For 6 crystals with the fluorite structure, the table gives band gaps. The values come from r2SCAN calculations that I run in VASP 6.6.1. The geometries are those relaxed with LDA, a separate step with another method. No calculation goes into the mean atomic mass. The formula fixes it.

| crystal | mean atomic mass (u) | band gap (eV) |
|---|---|---|
| NiSi2 | 38 | 0.00 |
| CoSi2 | 38 | 0.00 |
| ZrO2 | 41 | 3.97 |
| NbO2 | 42 | 0.00 |
| SnO2 | 50 | 0.97 |
| HfO2 | 70 | 4.45 |

As a rule, though not a strict one, a crystal with a higher mean atomic mass also has a larger band gap. NbO2 and ZrO2 go against this: NbO2 has the higher mean atomic mass (42 u against 41 u), yet its band gap is smaller, 0.00 eV against 3.97 eV.